Calculated values of the band gap and ionisation energy for 11 films with (110) faces are collected in the table. The calculations used HSE06 in VASP. Before these calculations, the structures had been relaxed with another method, PBE.

\begin{tabular}{lrrrr}
\hline
crystal & crystal structure & film & band gap (eV) & ionisation energy (eV) \\
\hline
YScN2(110) & P4/mmm & 7.1 Å & 1.16 & 3.709 \\
RbKAu2(110) & Heusler & 5.8 Å & 1.33 & 3.553 \\
PbSe(110) & rock salt & 13.2 Å & 1.50 & 5.087 \\
Si(110) & diamond & 17.4 Å, H-capped & 1.51 & 5.045 \\
ScAlN2(110) & P4/mmm & 6.5 Å & 2.25 & 4.272 \\
GaN(110) & zinc blende & 4.8 Å & 2.31 & 6.319 \\
C(110) & diamond & 11.4 Å, H-capped & 2.75 & 3.678 \\
ZnSe(110) & zinc blende & 8.1 Å & 2.90 & 6.382 \\
AlP(110) & zinc blende & 3.9 Å & 3.09 & 6.568 \\
SiS2(110) & I-42d & 9.5 Å & 3.50 & 7.497 \\
SiCO4(110) & C222\_1 & 4.5 Å & 8.33 & 9.987 \\
\hline
\end{tabular}

On the whole, the ionisation energy is higher where the band gap is larger. The tendency does not hold for C(110) and PbSe(110): C(110) has the larger band gap, 2.75 eV against 1.50 eV, but a lower ionisation energy, 3.678 eV against 5.087 eV.

The 3 crystals that contain silicon have a mean band gap of 4.45 eV. For the others, the mean is 2.16 eV. For the band gap, the extremes are SiCO4(110) at 8.33 eV and YScN2(110) at 1.16 eV.